For 11 point defects in crystals that contain carbon I ran MACE-MPA-0 calculations in MACE. The table shows the resulting distance to the site's neighbours and change in volume per atom.

```
crystal     crystal structure                      defect  mean distance to neighbours (Å)  change in volume (%)
TiTa2Nb3C6                 Pm                    16.7% Cl                             2.55                   8.3
Na4Au2SeC                Amm2  Te-doped, cell of 32 atoms                             3.03                   6.2
C                     diamond  Al-doped, cell of 32 atoms                             1.82                   4.4
ScTaC2                   R-3m   S-doped, cell of 28 atoms                             2.44                   2.5
LuNi2B2C               I4/mmm                      25% Cu                             2.15                   1.3
Zr2NbCN2                 Imm2                       25% O                             2.37                   0.7
TaNbC2                  P-6m2  Sn-doped, cell of 36 atoms                             2.41                   0.6
Ge3C                      R3m  As-doped, cell of 48 atoms                             2.26                   0.4
ZrSiC2                   P3m1  Sc-doped, cell of 32 atoms                             2.15                  -0.3
Nb2CS                P6_3/mmc   N-doped, cell of 32 atoms                             2.21                  -0.7
Ti2InC               P6_3/mmc                      25% Ag                             3.04                  -1.4
```

Of all the entries, Ti2InC with 25% Ag comes out with the largest distance to the site's neighbours (3.04 Å), while the smallest distance to the site's neighbours belongs to Al-doped C (1.82 Å). As far as I can tell, the distance to the site's neighbours doesn't follow the change in volume per atom here, in either direction.